The table below lists the bulk modulus and shear modulus of 11 crystals that contain arsenic, as calculated with PET-OMat-S in UPET.

```
crystal,structure,bulk modulus (GPa),shear modulus (GPa)
TiNi4As2,P4_2/mnm,166.9,53.04
NaAs,P4/mmm,45.9,28.30
Si3As4,P-43m,55.2,40.06
Ni4BiAs3P4,P1,114.2,52.31
Al4GaBAs6,Cm,72.1,43.36
CuAgAs2Se2,Pmn2_1,51.3,14.17
In5As3P2,Cm,51.9,27.81
In6SbAs4P,Cm,46.6,24.91
Mg6SbAsP2,C2/m,50.3,30.24
Li2Mg2BiAs,P4mm,41.4,24.09
NiIrAs,P4/nmm,206.3,49.84
```

Crystals with a higher shear modulus tend, on the whole, to have a higher bulk modulus as well. One departure concerns NaAs and CuAgAs2Se2. With a shear modulus of 28.30 GPa, NaAs exceeds CuAgAs2Se2 (14.17 GPa), while its bulk modulus, at 45.9 GPa, is lower than that of CuAgAs2Se2, at 51.3 GPa. The mean bulk modulus is 162.5 GPa among the 3 crystals that contain nickel and 51.8 GPa among those that do not. Of the crystals listed, NiIrAs has the highest bulk modulus, at 206.3 GPa, and Li2Mg2BiAs the lowest bulk modulus, at 41.4 GPa.

It should be borne in mind that such calculations cannot show whether every one of these crystals can be synthesised. Some are known only on paper.